Listed below are 16 crystals that contain tellurium with their effective hole mass, density and band gap, as obtained from PBEsol calculations in VASP.

| crystal | structure | hole mass (mₑ) | density (g/cm³) | band gap (eV) |
|---|---|---|---|---|
| Zn5HgTe6 | Pm | 0.15 | 6.176 | 0.7 |
| MgZn3Te4 | P3m1 | 0.25 | 5.188 | 1.3 |
| Cd6TeSe3S2 | Cm | 0.17 | 5.466 | 0.6 |
| Mg3ZnCd4Te5Se3 | Pm | 0.29 | 4.972 | 0.9 |
| Y3AgTeSeS3 | P-6 | 0.78 | 3.457 | 1.6 |
| Mg5TeS4 | I-4m2 | 0.61 | 2.568 | 1.6 |
| Cd6TeSe3S2 | Pm | 0.16 | 5.462 | 0.3 |
| Al3InHg2Te8 | C2 | 0.20 | 5.893 | 0.8 |
| Zn5Te4S | R3m | 0.19 | 5.519 | 0.5 |
| NaLaTe2 | R-3m | 0.79 | 5.172 | 1.4 |
| InCu2BTe4 | I-4 | 0.15 | 6.274 | 0.7 |
| Zn3CdTe4 | Amm2 | 0.17 | 5.763 | 0.9 |
| CaY2Te3Se | Pm | 0.30 | 5.137 | 0.3 |
| Li2Sc2TeSe3 | R3m | 0.81 | 3.574 | 0.7 |
| MgZn2Te2Se | I-4m2 | 0.26 | 4.894 | 1.4 |
| LaInTeSe | R3m | 0.23 | 5.841 | 0.5 |

The effective hole mass of Y3AgTeSeS3 is 0.78 mₑ and that of NaLaTe2 is 0.79 mₑ, so the two are close in this respect. Their density, however, is 3.457 g/cm³ and 5.172 g/cm³ respectively. In general, a larger effective hole mass goes with a lower density in this table, although the relation does not hold for every pair. An exception to this tendency is Al3InHg2Te8: its effective hole mass is larger than that of Cd6TeSe3S2 (Pm) (0.20 mₑ against 0.16 mₑ), yet its density is higher (5.893 g/cm³ against 5.462 g/cm³). Band gaps calculated with PBEsol are usually smaller than measured ones. Whether each of these crystals can actually be made is not established by such calculations, and some are known only on paper.